### Lattice parameter a and density of states near the Fermi level of crystals of space group Pm-3

We worked through 9 crystals of space group Pm-3 in GPAW, computing the lattice parameter a and density of states near the Fermi level of each with r2SCAN, and the results went into the table below.

| crystal | a (Å) | DOS within 0.2 eV of the Fermi level (states/eV per atom) |
|---|---|---|
| Nb6AlGa | 5.171 | 1.356 |
| Nb6GaSn | 5.234 | 1.441 |
| V6SiAs | 4.714 | 0.958 |
| Nb6GaPt | 5.169 | 1.422 |
| Nb6AlPb | 5.269 | 1.339 |
| Ta6SiGe | 5.128 | 0.995 |
| Nb6InSn | 5.304 | 1.436 |
| Nb6AlSn | 5.243 | 1.350 |
| Nb6BiSb | 5.317 | 0.424 |

Put side by side, density of states near the Fermi level and lattice parameter a showed no clear relation for these crystals. Looking down the density of states near the Fermi level column, Nb6GaSn came out on top with 1.441 states/eV per atom, while Nb6BiSb was at the other end with 0.424 states/eV per atom.